## Results for crystals of three elements: net spin moment per atom and formation energy

Calculations with PBE+U, performed in VASP 6.6.1, provide the net spin moment per atom and formation energy of the 18 crystals of three elements tabulated below.

| crystal | structure | net moment per atom (μB) | formation energy (eV/atom) |
|---|---|---|---|
| Ba2Mn3F10 | C2/m | 0.00 | -3.45 |
| LuVO4 | I4_1/amd | 0.00 | -3.21 |
| Cs3Cr2F9 | P6_3/mmc | 0.00 | -3.11 |
| Mn2Al4O9 | Pbam | 0.53 | -2.80 |
| Ta2Co3O8 | P-1 | 0.00 | -2.41 |
| V3Sb2O8 | P2_1/c | 0.39 | -2.08 |
| V2Zn3O8 | Cmce | 0.00 | -2.08 |
| Mn3Ge2O8 | P2_1/c | 1.00 | -2.04 |
| K2CrO3 | Cmce | 0.00 | -2.00 |
| Cs4V2O5 | C2/c | 0.00 | -1.96 |
| NiS2O5 | C2/c | 0.00 | -1.49 |
| Ni6SnO8 | Cc | 0.00 | -0.86 |
| Gd3Pt4Ge4 | I-43m | 1.99 | -0.78 |
| Eu2In16Pt7 | Cmmm | 0.57 | -0.49 |
| GdCo3Ge2 | P-62m | 1.16 | -0.41 |
| Gd5AlGa2 | I4/mcm | 4.69 | -0.39 |
| Gd4GaNi | F-43m | 4.99 | -0.30 |
| Eu3Ga4Si6 | P-3m1 | 1.62 | -0.28 |

The highest formation energy in the table belongs to Eu3Ga4Si6 (-0.28 eV/atom), whereas the lowest formation energy is found for Ba2Mn3F10 (-3.45 eV/atom). As a rule, though not without exceptions, a larger net spin moment per atom is accompanied by a higher formation energy. The trend does not hold for all pairs. The net spin moment per atom of Mn2Al4O9 is larger than that of Cs4V2O5 (0.53 μB against 0.00 μB), but its formation energy is lower (-2.80 eV/atom against -1.96 eV/atom). The 3 crystals that contain gallium have a mean formation energy of -0.32 eV/atom, compared with -1.94 eV/atom for the remaining ones.